This table summarizes density, minimum optical phonon frequency and volume per atom of 11 crystals of space group Amm2 that contain oxygen, as computed at the SevenNet-0 level with SevenNet 0.13.0. Mean atomic masses follow directly from the chemical formulae and were not computed.

| crystal | density (g/cm³) | min. optical phonon at Γ (cm⁻¹) | volume per atom (Å³) | mean atomic mass (u) |
|---|---|---|---|---|
| KScTi2O6 | 3.74 | -95 | 12.2 | 27.58 |
| KYTi2O6 | 4.37 | -71 | 12.1 | 31.97 |
| KScZr2O6 | 4.12 | -57 | 14.6 | 36.25 |
| KLaTi2O6 | 4.98 | 58 | 12.3 | 36.97 |
| MgZr4ZnO10 | 4.55 | 66 | 14.0 | 38.41 |
| KYZr2O6 | 4.60 | -66 | 14.7 | 40.64 |
| Li2NbBiO6 | 4.40 | -66 | 15.6 | 41.18 |
| NbGeO3 | 5.08 | -140 | 14.0 | 42.71 |
| PbTiO3 | 7.73 | 54 | 13.0 | 60.61 |
| NbInPb2O6 | 7.80 | 48 | 15.3 | 71.81 |
| Ba3CdO4 | 5.87 | -183 | 20.8 | 73.55 |

Volumes per atom range from 12.1 Å³ for KYTi2O6 to 20.8 Å³ for Ba3CdO4. Crystals with a higher mean atomic mass tend to have a larger volume per atom as well.

This does not hold for PbTiO3 and KScZr2O6: PbTiO3 has the higher mean atomic mass (60.61 u against 36.25 u), but its volume per atom is smaller (13.0 Å³ against 14.6 Å³). A further exception is NbGeO3: its mean atomic mass of 42.71 u is higher than the 40.64 u of KYZr2O6, yet its volume per atom of 14.0 Å³ is smaller than that of KYZr2O6 (14.7 Å³). Among the 4 crystals that contain titanium, the mean volume per atom is 12.4 Å³. For all others it is 15.6 Å³. In the table below, imaginary phonon frequencies are listed as negative values. Their presence shows that the structure, as given, is not stable.